Crystals of space group P-4m2: elastic constant C12, entropy at 298 K and longitudinal speed of sound

Calculations with PET-OMAD-S in UPET gave the elastic constant C12, entropy at 298 K and longitudinal speed of sound of the 19 crystals of space group P-4m2 listed here.

| crystal | C12 (GPa) | entropy at 298 K (J/(K·mol of atoms)) | longitudinal speed of sound (km/s) |
|---|---|---|---|
| MgCd3Te4 | 23.6 | 45.55 | 3.22 |
| Ge2SnPb | 23.0 | 44.68 | 3.20 |
| MgCdTe2 | 24.0 | 43.97 | 3.30 |
| In2SbAs | 19.8 | 41.86 | 3.62 |
| Cd4Se3S | 33.5 | 41.67 | 3.66 |
| SiGe2Pb | 35.9 | 37.27 | 3.78 |
| Ga3InAs4 | 25.2 | 35.46 | 4.37 |
| Zn2TeS | 24.1 | 35.38 | 4.37 |
| Al2SbAs | 23.3 | 30.58 | 5.02 |
| AlIn3P4 | 34.1 | 29.62 | 5.16 |
| AlInP2 | 35.0 | 27.22 | 5.65 |
| AlGa3P4 | 31.3 | 25.72 | 6.11 |
| Si3Ge | 33.9 | 23.19 | 6.80 |
| YGaN2 | 70.8 | 20.96 | 5.73 |
| ScInN2 | 75.5 | 20.34 | 6.07 |
| MgZnO2 | 72.9 | 19.20 | 6.59 |
| TiAlN2 | 94.5 | 14.50 | 8.91 |
| B2AsN | 84.6 | 11.87 | 8.70 |
| GaBN2 | 69.0 | 10.20 | 9.46 |

The highest entropy at 298 K was calculated for MgCd3Te4, at 45.55 J/(K·mol of atoms), and the lowest entropy at 298 K for GaBN2, at 10.20 J/(K·mol of atoms). The table showed a tendency for crystals of higher longitudinal speed of sound to have a lower entropy at 298 K. Compared with YGaN2, AlGa3P4 had a higher longitudinal speed of sound, 6.11 km/s against 5.73 km/s, but a higher entropy at 298 K, 25.72 J/(K·mol of atoms) against 20.96 J/(K·mol of atoms), contrary to the tendency. Another exception was found for Si3Ge and ScInN2. Although Si3Ge had the higher longitudinal speed of sound, at 6.80 km/s compared with 6.07 km/s for ScInN2, its entropy at 298 K (23.19 J/(K·mol of atoms)) was higher than that of ScInN2 (20.34 J/(K·mol of atoms)). The 5 crystals that contain nitrogen had a mean entropy at 298 K of 15.57 J/(K·mol of atoms), the others a mean of 34.38 J/(K·mol of atoms).